Volume per atom and density, crystals of space group I-42m

Table lists 11 crystals of space group I-42m with volume per atom and density, calculated with PET-MAD-S 1.6 in UPET 0.3.1. Note on mean atomic mass: derived from the formula only.

```
crystal     mean atomic mass (u)  volume per atom (Å³)  density (g/cm³)
ZnBe3O4                       20                   7.9              4.1
Zr3HfO8                       48                  11.3              7.1
RbScTi2O6                     32                  11.3              4.7
ZrHf2SnO8                     58                  11.3              8.5
CdCu2GeS4                     55                  19.8              4.6
MgCu2SnS4                     50                  20.7              4.0
AlGaAg2S4                     55                  21.3              4.3
Cu3AsSe4                      73                  21.4              5.6
ZnBePb2As4                    99                  25.2              6.5
MgAg2GeSe4                    79                  25.8              5.0
Cu2HgGeTe4                   114                  28.8              6.6
```

The largest volume per atom belongs to Cu2HgGeTe4 (28.8 Å³) and the smallest to ZnBe3O4 (7.9 Å³). Where the mean atomic mass is higher, the volume per atom is mostly larger too. ZrHf2SnO8 vs MgCu2SnS4: the mean atomic mass of ZrHf2SnO8 is higher (58 u vs 50 u), its volume per atom smaller (11.3 Å³ vs 20.7 Å³). Contrary to the trend. The 4 crystals that contain oxygen average 10.5 Å³ in volume per atom. The others average 23.3 Å³.